The table below gives the lattice parameter b, formation energy, volume per atom and density of 10 crystals of space group Pm that contain tin. I calculated all values with WC in SIESTA 5.4.2.

```
crystal,b (Å),formation energy (eV/atom),volume per atom (Å³),density (g/cm³)
GeSn2C,3.3782,0.53,21.04,6.4
Si7Sn9,4.2902,0.16,28.23,4.7
SiGeSn2,4.2883,0.10,28.11,5.0
Ni3Ag3Sn2,4.3441,0.04,15.61,9.8
Cu2AgAu3Sn2,4.5688,-0.03,17.41,12.7
Cu2AgAu2PdSn2,4.5423,-0.11,16.77,12.0
Cu2AgAuPd2Sn2,4.5291,-0.17,16.22,11.3
Ni3Pd3Sn2,4.4139,-0.27,14.34,10.6
Mg2Ge5SnO8,4.0367,-1.51,13.71,5.0
Mg2Ge3Sn3O8,3.9965,-1.55,14.49,5.4
```

The volume per atom is largest for Si7Sn9 and smallest for Mg2Ge5SnO8, with values of 28.23 Å³ and 13.71 Å³. A higher formation energy usually goes together with a larger volume per atom in this table. The tendency does not hold for Ni3Ag3Sn2 and Cu2AgAu2PdSn2. The formation energy is 0.04 eV/atom for Ni3Ag3Sn2 and -0.11 eV/atom for Cu2AgAu2PdSn2, so it is higher for Ni3Ag3Sn2, whereas the volume per atom of Ni3Ag3Sn2 (15.61 Å³) is smaller than that of Cu2AgAu2PdSn2 (16.77 Å³).